Crystals that contain tin: effective electron mass and density

Here we have 14 crystals that contain tin, and the table gives their effective electron mass and density as we calculate them with PBE in VASP.

| crystal | structure | electron mass (mₑ) | density (g/cm³) |
|---|---|---|---|
| BaHf2SnO6 | Pmm2 | 1.0 | 8.04 |
| HfAl2SnO6 | P4/mmm | 0.5 | 7.23 |
| Ba2CaSn3O9 | P4/mmm | 0.2 | 6.32 |
| Ga4SnO8 | C2/m | 0.2 | 5.56 |
| Si2GeSnO8 | Amm2 | 0.3 | 5.39 |
| Mg4HfSnO8 | P2/m | 0.4 | 5.38 |
| Mg2GeSn2O8 | C2/m | 0.3 | 5.10 |
| Si3GeSn2N8 | C2 | 0.3 | 5.10 |
| SrSnSe2 | R-3m | 0.2 | 5.04 |
| Si4SnC5 | Cm | 0.3 | 4.20 |
| Cs2Sn2Br3Cl3 | Amm2 | 0.2 | 3.68 |
| SiGeSn2O8 | P3 | 0.5 | 3.14 |
| CaSnF6 | R-3 | 0.8 | 3.06 |
| SiSn3O8 | P3m1 | 0.4 | 2.74 |

We find no clear link between density and effective electron mass across this table. The density runs from 2.74 g/cm³ for SiSn3O8 up to 8.04 g/cm³ for BaHf2SnO6. Averaging the density over the 3 crystals that contain hafnium gives 6.88 g/cm³. Over the remaining crystals it gives 4.48 g/cm³.